Calculated values of distance to the site's neighbours and change in volume per atom for 9 point defects in crystals that contain chlorine are given below. All runs used LDA in VASP.

```
crystal	crystal structure	defect	mean distance to neighbours (Å)	change in volume (%)
CsCl	Cmmm	6.25% S, −3% biaxial strain in the (110) plane	3.6378	0.5
BaCaCl2F2	P4mm	25% S	3.3103	1.0
K2BrCl	R-3m	14.3% Se	3.1910	1.3
RbKCl2	P4/mmm	Ba-doped, cell of 32 atoms	3.0940	0.5
CaLi6Cl8	Fm-3m	Cd-doped, cell of 30 atoms	2.7712	5.0
Li5Br2Cl3	R-3m	I-doped, cell of 40 atoms	2.7338	1.9
Mg2SnPCl3	P4/mmm	Si-doped, cell of 28 atoms	2.6771	0.6
CuCl	Pa-3	Se-doped, cell of 32 atoms	2.3016	0.9
CaClF	P4/nmm	12.5% O, +0.75% biaxial strain in the (001) plane	2.2813	-0.2
```

Cd-doped CaLi6Cl8 came out with the largest change in volume per atom (5.0 %), while CaClF with 12.5% O had the smallest change in volume per atom (-0.2 %). Comparing the change in volume per atom with the distance to the site's neighbours gave no clear pattern for this set.